Collected below are the lattice parameter c, formation energy and mean nearest-neighbour distance of 6 crystals of the NiAs type that contain nitrogen, obtained from rev-vdW-DF2 calculations carried out with VASP 6.6.1.

<table>
<tr><th>crystal</th><th>c (Å)</th><th>formation energy (eV/atom)</th><th>mean nearest-neighbour distance (Å)</th></tr>
<tr><td>BN</td><td>4.02</td><td>0.397</td><td>1.7571</td></tr>
<tr><td>MoN</td><td>5.68</td><td>-0.607</td><td>2.1709</td></tr>
<tr><td>TaN</td><td>5.62</td><td>-1.252</td><td>2.2115</td></tr>
<tr><td>ZrN</td><td>5.48</td><td>-1.919</td><td>2.2910</td></tr>
<tr><td>InN</td><td>5.68</td><td>0.326</td><td>2.3662</td></tr>
<tr><td>PaN</td><td>6.07</td><td>-1.332</td><td>2.4829</td></tr>
</table>

No crystal in the table exceeds PaN in mean nearest-neighbour distance (2.4829 Å), and none falls below BN (1.7571 Å). Broadly speaking, mean nearest-neighbour distance and lattice parameter c move together: the crystals whose mean nearest-neighbour distance is larger mostly show a larger lattice parameter c. A comparison of ZrN with MoN runs the other way. With 2.2910 Å against 2.1709 Å, the mean nearest-neighbour distance of ZrN is larger, while its lattice parameter c, 5.48 Å against 5.68 Å, is smaller.